In this experiment the mean nearest-neighbour distance and minimum direct gap of 10 crystals of space group P4/mmm that contain oxygen were computed with SCAN, and VASP was used for all runs. The table collects the results.

```
crystal	mean nearest-neighbour distance (Å)	minimum direct gap (eV)
MgZrAl2O6	1.948	3.093
TiAl2PbO6	1.962	1.105
CaZrAl2O6	1.964	2.850
SrZrAl2O6	1.977	2.738
ZrAl2PbO6	1.982	3.070
BaHf2PbO6	2.229	3.939
BaCaZr2O6	2.234	4.112
SrZr2PbO6	2.241	3.459
Ba2ZrPbO6	2.280	1.181
SrZrSeO2	2.387	2.739
```

The largest mean nearest-neighbour distance in this set belongs to SrZrSeO2 (2.387 Å) and the smallest to MgZrAl2O6 (1.948 Å). The mean nearest-neighbour distance and the minimum direct gap show no clear relation in this table.

Close agreement in mean nearest-neighbour distance between MgZrAl2O6 and TiAl2PbO6, at 1.948 Å and 1.962 Å, is not matched in minimum direct gap, which comes to 3.093 eV and 1.105 eV respectively. For MgZrAl2O6 1.948 Å, CaZrAl2O6 1.964 Å, SrZrAl2O6 1.977 Å, each step down the group brings an increase in mean nearest-neighbour distance.